## Calculated densities of crystals that contain boron

For 12 crystals that contain boron, the densities were calculated with PBEsol+D3(BJ) using GPAW 26.7.0. The results are collected in the following table. The mean atomic mass listed in the table is not a calculated result. It follows directly from the chemical formula.

| crystal | structure | mean atomic mass (u) | density (g/cm³) |
|---|---|---|---|
| BN | wurtzite | 12.4 | 3.6 |
| BN | zinc blende | 12.4 | 3.6 |
| MgB2 | P6/mmm | 15.3 | 2.8 |
| BP | zinc blende | 20.9 | 3.1 |
| TiB2 | P6/mmm | 23.2 | 4.7 |
| CrB2 | P6/mmm | 24.5 | 5.6 |
| ZrB2 | P6/mmm | 37.6 | 6.4 |
| NbB2 | P6/mmm | 38.2 | 7.2 |
| RuB2 | Pmmn | 40.9 | 7.8 |
| BAs | zinc blende | 42.9 | 5.4 |
| HfB2 | P6/mmm | 66.7 | 11.6 |
| WB2 | P6/mmm | 68.5 | 13.4 |

Crystals with a higher mean atomic mass tend to have a higher density as well. Comparing BAs with ZrB2 gives a counterexample. The mean atomic mass is higher for BAs (42.9 u against 37.6 u), while the density is lower (5.4 g/cm³ against 6.4 g/cm³). The volume per atom of BAs is 13.28 Å³, whereas that of ZrB2 is 9.81 Å³. This difference accounts for BAs being the less dense crystal, even though its atoms are heavier. The density ranges from 2.8 g/cm³ for MgB2 to 13.4 g/cm³ for WB2.